### Effective hole mass, effective electron mass and minimum direct gap for a set of crystals of two elements

Below are calculated effective hole mass, effective electron mass and minimum direct gap for 6 crystals of two elements. The calculations used PBEsol and ran in SIESTA. A separate method, r2SCAN, was used earlier to relax the crystal structures. One column needs no calculation. The mean atomic mass comes straight from the formula.

| crystal | structure | hole mass (mₑ) | mean atomic mass (u) | electron mass (mₑ) | minimum direct gap (eV) |
|---|---|---|---|---|---|
| Al2O3 | Pna2_1 | 4.0 | 20.4 | 0.375 | 5.0 |
| TiO2 | C2/m | 3.7 | 26.6 | 1.988 | 2.9 |
| TiO2 | I4_1/amd | 1.4 | 26.6 | 0.550 | 2.4 |
| Ta2O5 | Cm | 2.2 | 63.1 | 2.277 | 3.0 |
| HfO2 | Pca2_1 | 1.8 | 70.2 | 1.764 | 4.5 |
| Ga2Se3 | Cc | 0.3 | 75.3 | 0.140 | 1.1 |

There is a clear trend. A larger effective hole mass tends to come with a larger minimum direct gap. A few crystals may break it. Not every crystal fits. TiO2 (C2/m) has a larger effective hole mass than HfO2, 3.7 mₑ against 1.8 mₑ. Yet its minimum direct gap is smaller, 2.9 eV against 4.5 eV. The minimum direct gap ranges from 1.1 eV for Ga2Se3 up to 5.0 eV for Al2O3.